## Computed values of bulk modulus, elastic constant C11 and shear modulus for crystals that contain zinc

The bulk modulus, elastic constant C11 and shear modulus of 13 crystals that contain zinc were calculated with Stillinger-Weber by means of LAMMPS. The values are reported in the table below.

```
crystal              bulk modulus (GPa)  C11 (GPa)  shear modulus (GPa)
Zn7Se2S5 (I-4m2)                  81.99      119.4                 28.2
Zn4Hg4Te5S3 (P3m1)                62.39       86.7                 19.1
Zn3CdTe4 (P-43m)                  53.54       76.5                 21.6
Zn2CdHg3Se6 (P3m1)                56.80       96.3                 22.8
Zn2TeSe (I-42d)                   74.71      106.5                 32.0
Zn3HgS4 (P3m1)                    82.62      119.3                 25.2
Zn8Hg2Te4SeS5 (R3m)               89.70      150.4                 28.8
Zn2Cd4Se5S (P3m1)                 59.25      110.8                 31.7
Zn3Cd5SeS7 (R3m)                  72.03      129.3                 39.0
Zn5HgTe3Se3 (P3m1)                68.38      111.5                 26.2
Zn2Hg4Te3S3 (P3m1)                65.68       89.8                 17.9
Zn3CdTe4 (P3m1)                   50.11       83.6                 20.5
Zn4CdTe2S3 (R3m)                  90.79      161.7                 36.0
```

The shear modulus and the elastic constant C11 are broadly related in the same sense, a higher shear modulus usually going with a higher elastic constant C11. An exception is provided by Zn3CdTe4 (P-43m) and Zn2Hg4Te3S3. The shear modulus is higher for Zn3CdTe4 (P-43m), at 21.6 GPa compared with 17.9 GPa, yet the elastic constant C11 of Zn3CdTe4 (P-43m) is lower, at 76.5 GPa compared with 89.8 GPa. Of the crystals listed, 6 contain mercury. Their mean shear modulus is 23.3 GPa, against 29.9 GPa for the others.